Crystals that contain carbon: calculated density of states near the Fermi level, mean nearest-neighbour distance, density and formation energy

The table lists the density of states near the Fermi level, mean nearest-neighbour distance, density and formation energy of 10 crystals that contain carbon, calculated with PBEsol in VASP 6.6.1.

| crystal | structure | DOS within 0.2 eV of the Fermi level (states/eV per atom) | mean nearest-neighbour distance (Å) | density (g/cm³) | formation energy (eV/atom) |
|---|---|---|---|---|---|
| Si2C | Imma | 0.27 | 1.8170 | 3.1 | 0.375 |
| Ti4C3 | R-3m | 0.75 | 2.0640 | 4.4 | -0.542 |
| Ti4AlGaC2 | P-6m2 | 0.34 | 2.2781 | 4.8 | -0.797 |
| Si3PbC4 | R3m | 0.29 | 1.8681 | 5.7 | 1.053 |
| ZrNb2C | P6_3/mmc | 1.01 | 2.4074 | 7.5 | -0.334 |
| TaNb3C4 | P-6m2 | 0.48 | 2.1317 | 8.2 | -0.442 |
| Nb2RuC | P6_3/mmc | 0.62 | 2.3086 | 9.2 | -0.378 |
| HfNb2C | P6_3/mmc | 1.00 | 2.4090 | 9.9 | -0.341 |
| Nb2RuWC4 | Pmm2 | 0.41 | 2.1960 | 10.2 | -0.098 |
| Hf2VC3 | P-3m1 | 0.39 | 2.2069 | 11.1 | -0.789 |

For the majority of entries, a larger mean nearest-neighbour distance is accompanied by a higher density of states near the Fermi level. The tendency does not hold for Ti4AlGaC2 relative to Ti4C3: with 2.2781 Å against 2.0640 Å, Ti4AlGaC2 has the larger mean nearest-neighbour distance, but its density of states near the Fermi level of 0.34 states/eV per atom is lower than that of Ti4C3, 0.75 states/eV per atom. The density of states near the Fermi level of ZrNb2C, 1.01 states/eV per atom, is the highest density of states near the Fermi level in the set. At the other end lies Si2C, with 0.27 states/eV per atom. The mean density of states near the Fermi level is 0.70 states/eV per atom among the 5 crystals that contain niobium and 0.41 states/eV per atom among the remainder.